**Minimum direct gaps of crystals of space group I-42m**

Here are 13 crystals of space group I-42m, with their minimum direct gaps as calculated with HSE06@PBE using GPAW 26.7.0. Structural relaxation was done beforehand, with PBE. Unlike the other columns, the mean atomic mass needs no calculation, since the formula alone fixes it.

| crystal | mean atomic mass (u) | minimum direct gap (eV) |
|---|---|---|
| Tl2CdSnTe4 | 143.78 | 1.024 |
| ZnIn2Se4 | 87.27 | 1.583 |
| CaIn2Se4 | 83.66 | 1.886 |
| Li3SbTe4 | 81.62 | 1.496 |
| SrSn2PbO6 | 62.82 | 3.141 |
| NaLaHf2O6 | 61.49 | 6.026 |
| SrZr2PbO6 | 57.33 | 4.644 |
| KLaSn2O6 | 51.14 | 2.910 |
| NaLaSn2O6 | 49.53 | 3.243 |
| LiLaSn2O6 | 47.93 | 3.445 |
| LaLuAl2O6 | 46.38 | 5.619 |
| SrCaSn2O6 | 46.11 | 3.287 |
| SrCaZr2O6 | 40.61 | 5.665 |

By and large, the higher the mean atomic mass, the smaller the minimum direct gap. The tendency has exceptions, among them NaLaHf2O6 and SrCaSn2O6. Although the mean atomic mass of NaLaHf2O6 is higher, at 61.49 u against 46.11 u, its minimum direct gap is larger: 6.026 eV against 3.287 eV. NaLaHf2O6 tops the list for minimum direct gap with 6.026 eV, while Tl2CdSnTe4 comes last with 1.024 eV.